Table of calculated densities of states near the Fermi level for crystals of space group P4/nmm

Calculations with vdW-DF-C09 in SIESTA 5.4.2 were carried out for 7 crystals of space group P4/nmm. The table gives the resulting densities of states near the Fermi level. The atomic positions and cell parameters were fixed at the result of a preceding relaxation with PBE. The mean atomic mass is obtained from the composition and does not depend on the calculations.

```
crystal    DOS within 0.2 eV of the Fermi level (states/eV per atom)  mean atomic mass (u)
RuWN                                                             0.7                  99.6
SrCoAgAs2                                                        0.5                  80.9
LaCoSi                                                           0.6                  75.3
MgMnGe                                                           0.6                  50.6
LiFeAs                                                           0.6                  45.9
ZnGeO2                                                           0.2                  42.5
CuGeO2                                                           0.3                  42.0
```

At the two ends of the range in density of states near the Fermi level are ZnGeO2, with 0.2 states/eV per atom, and RuWN, with 0.7 states/eV per atom. As a rule, the crystals whose density of states near the Fermi level is higher are also those whose mean atomic mass is higher. The tendency is not without exceptions.

The tendency does not hold for MgMnGe and SrCoAgAs2: with 0.6 states/eV per atom the density of states near the Fermi level of MgMnGe is higher than the 0.5 states/eV per atom of SrCoAgAs2, while the mean atomic mass of MgMnGe, 50.6 u, is lower than that of SrCoAgAs2, 80.9 u. The 3 crystals that contain germanium have a mean density of states near the Fermi level of 0.4 states/eV per atom, compared with 0.6 states/eV per atom for the remaining ones.